**Computed substitution energy and density of states near the Fermi level for a set of point defects in crystals that contain niobium**

The table below lists the substitution energy and density of states near the Fermi level of 10 point defects in crystals that contain niobium, all calculated with PBEsol in GPAW.

| crystal | crystal structure | defect | substitution energy (eV) | DOS within 0.4 eV of the Fermi level (states/eV per atom) |
|---|---|---|---|---|
| Nb3In | Pm-3n | Zn-doped, cell of 32 atoms | 0.220 | 1.296 |
| Nb3Sn | Pm-3n | In-doped, cell of 32 atoms | 0.868 | 1.175 |
| Nb3Al | Pm-3n | Fe-doped, cell of 32 atoms | 0.327 | 1.149 |
| NbCoSb | half-Heusler | Ga-doped, cell of 24 atoms | -1.148 | 1.084 |
| Nb4C3 | R-3m | B-doped, cell of 28 atoms | 0.409 | 0.392 |
| TiNbCN | P4/mmm | Pb-doped, cell of 32 atoms | 8.171 | 0.382 |
| TaNb2C3 | P-3m1 | V-doped, cell of 24 atoms | 0.660 | 0.364 |
| NbMo3N4 | P-6m2 | W-doped, cell of 32 atoms | 1.357 | 0.364 |
| Ta4NbC5 | R-3m | Cl-doped, cell of 40 atoms | 3.022 | 0.325 |
| TaNb2N3 | P-6m2 | W-doped, +1.5% biaxial strain in the (0001) plane, cell of 24 atoms | 1.726 | 0.101 |

As a rule, though not without exceptions, the crystals whose substitution energy is higher have a lower density of states near the Fermi level. One exception is worth pointing out: In-doped Nb3Sn has a higher substitution energy than Ga-doped NbCoSb (0.868 eV against -1.148 eV), but its density of states near the Fermi level is higher, 1.175 states/eV per atom compared with 1.084 states/eV per atom.

Each defect here is neutral, and its energy is counted for atoms exchanged with the pure elements.